**Table of substitution energy and change in volume per atom for point defects in crystals that contain scandium**

All 7 point defects in crystals that contain scandium in the table were calculated in the unnamed code with LDA, and the substitution energy and change in volume per atom given are the resulting values.

```
crystal     crystal structure                                                              defect  substitution energy (eV)  change in volume (%)
ScAlGaInO6                 R3                                          Zn-doped, cell of 40 atoms                      6.17                  1.21
YSc2In2N5                Imm2                                           C-doped, cell of 30 atoms                      4.15                  0.67
Sc3In2N5                 R-3m                                          Cd-doped, cell of 30 atoms                      1.63                  0.31
MgSc4Al2Cd               R-3m                                          Ag-doped, cell of 32 atoms                     -0.25                 -0.44
Sc2InN3                 P-3m1  Mg-doped, +3% biaxial strain in the (0001) plane, cell of 24 atoms                     -1.11                 -0.83
Sc3InN4                  Cmmm                                           O-doped, cell of 32 atoms                     -2.86                 -0.26
Y2ScAlN4                 R-3m                                           O-doped, cell of 32 atoms                     -3.29                 -0.31
```

In this set, O-doped Y2ScAlN4 has the lowest substitution energy, at -3.29 eV, and Zn-doped ScAlGaInO6 the highest substitution energy, at 6.17 eV. There is a general tendency here: where the change in volume per atom is larger, the substitution energy is usually higher as well. Comparing O-doped Sc3InN4 and Ag-doped MgSc4Al2Cd shows an exception. The change in volume per atom is larger for O-doped Sc3InN4 (-0.26 %) than for Ag-doped MgSc4Al2Cd (-0.44 %). The substitution energy, however, is lower for O-doped Sc3InN4 (-2.86 eV) than for Ag-doped MgSc4Al2Cd (-0.25 eV). These are neutral defects. Their energies assume that atoms are exchanged with the pure elements.